**Computed mean nearest-neighbour distance and density of crystals of three elements**

PET-OMat-S calculations with UPET were performed for 15 crystals of three elements, and the resulting mean nearest-neighbour distance and density are given in the table. The values of the mean atomic mass are derived from the composition alone and are not results of the calculations.

| crystal | mean nearest-neighbour distance (Å) | density (g/cm³) | mean atomic mass (u) |
|---|---|---|---|
| Al2SiO5 (C2/c) | 1.797 | 3.9 | 20.3 |
| Mg3CdF8 (Cmmm) | 2.041 | 3.7 | 28.1 |
| VMnC2 (P-6m2) | 2.030 | 6.4 | 32.5 |
| ZrMn4Al8 (I4/mmm) | 2.557 | 4.7 | 40.5 |
| ZrNbO4 (P-4m2) | 2.080 | 6.1 | 41.4 |
| AlBAs2 (P-4m2) | 2.239 | 4.2 | 46.9 |
| ScNbSi2 (Pmn2_1) | 2.550 | 4.8 | 48.5 |
| LaEuAl8 (Cmmm) | 2.756 | 3.9 | 50.7 |
| HfGeO4 (I4_1/a) | 1.852 | 8.3 | 52.5 |
| Al3CdNi12 (P4/mmm) | 2.508 | 8.0 | 56.1 |
| CdFe6Si (R-3m) | 2.402 | 8.0 | 59.4 |
| VGaCo2 (P4/mmm) | 2.501 | 8.2 | 59.6 |
| AlAgSe2 (R3m) | 2.443 | 4.7 | 73.2 |
| CoMoGe2 (P2_1) | 2.431 | 8.7 | 75.0 |
| NiAgRu2 (P4/mmm) | 2.616 | 11.0 | 92.2 |

The densities range from 3.7 g/cm³ for Mg3CdF8 to 11.0 g/cm³ for NiAgRu2. A higher density is generally accompanied by a higher mean atomic mass, although the trend is not strict. This tendency is not followed by VMnC2 and LaEuAl8. Although the density of VMnC2 is higher (6.4 g/cm³ against 3.9 g/cm³), its mean atomic mass of 32.5 u is lower than the 50.7 u of LaEuAl8. The volume per atom of LaEuAl8, 21.3 Å³, exceeds that of VMnC2, 8.5 Å³, and this is why LaEuAl8 is the less dense crystal even though its atoms are heavier. A similar exception is presented by HfGeO4 and AlAgSe2. For HfGeO4, a higher density was calculated (8.3 g/cm³, compared with 4.7 g/cm³ for AlAgSe2), but the mean atomic mass obtained for HfGeO4 (52.5 u) is lower than that of AlAgSe2, which amounts to 73.2 u. The lower density of AlAgSe2 compared with HfGeO4, despite its heavier atoms, is accounted for by its volume per atom, which is 26.0 Å³ against 10.5 Å³.